Computed density, formation energy and volume per atom of crystals of space group Im-3m

This entry records density, formation energy and volume per atom of 6 crystals of space group Im-3m. The values were calculated with r2SCAN+rVV10, using the unnamed code.

```
crystal   density (g/cm³)  formation energy (eV/atom)  volume per atom (Å³)
MnNi4Ge3            8.717                      −0.160                12.086
Al3Ni4Ge            6.882                      −0.526                11.713
TiNi4Ge3            8.393                      −0.226                12.378
InNi4Ge3            8.973                       0.012                13.127
GaNi4Ge3            8.844                      −0.090                12.261
AlNi4Ge3            8.209                      −0.160                12.128
```

Of the crystals listed, InNi4Ge3 had the largest volume per atom, 13.127 Å³, and Al3Ni4Ge the smallest volume per atom, 11.713 Å³. On the whole, a higher density went with a larger volume per atom in this table. The comparison of MnNi4Ge3 with TiNi4Ge3 ran the other way. With 8.717 g/cm³ against 8.393 g/cm³, MnNi4Ge3 had the higher density, yet its volume per atom of 12.086 Å³ was smaller than the 12.378 Å³ of TiNi4Ge3. The density was obtained as mean atomic mass over volume per atom, with mass in u and volume in Å³, and multiplied by 1.6605 to give g/cm³. With one element moving down its group, as in AlNi4Ge3 12.128 Å³, GaNi4Ge3 12.261 Å³, InNi4Ge3 13.127 Å³, the volume per atom rose every time.